The following 10 films that contain silicon were calculated with LDA in GPAW, and the table reports their minimum direct gap and ionisation energy. All calculations start from structures relaxed with r2SCAN.

| crystal | crystal structure | film | minimum direct gap (eV) | ionisation energy (eV) |
|---|---|---|---|---|
| Si4GeSn(010) | Imm2 | 18.0 Å, H-capped | 0.405 | 4.112 |
| SiGe2(100) | C2/m | 17.8 Å, H-capped | 0.874 | 4.306 |
| SiGe(010) | Cm | 7.9 Å, H-capped | 1.159 | 4.558 |
| Si2Ge(11-20) | P3m1 | 3.9 Å, H-capped | 2.156 | 5.041 |
| Si4SnC(100) | Imm2 | 3.6 Å | 1.175 | 5.056 |
| Si6GeC(010) | Cm | 3.7 Å | 0.837 | 5.116 |
| CuSiAsS(11-20) | R3m | 3.8 Å | 1.296 | 5.559 |
| TiSiO4(010) | Pmc2_1 | 15.3 Å | 2.894 | 6.531 |
| SiGeO4(010) | Cmmm | 6.1 Å | 2.492 | 8.120 |
| K2SiF6(110) | Fm-3m | 11.4 Å | 6.640 | 8.381 |

Taken as a whole, the entries with a higher ionisation energy also show a larger minimum direct gap in most cases. A case that does not fit is the comparison of Si6GeC(010) (ionisation energy 5.116 eV, minimum direct gap 0.837 eV) with SiGe(010) (ionisation energy 4.558 eV, minimum direct gap 1.159 eV), where the higher ionisation energy is accompanied by a smaller minimum direct gap. The ionisation energy is highest for K2SiF6(110) and lowest for Si4GeSn(010), with values of 8.381 eV and 4.112 eV respectively.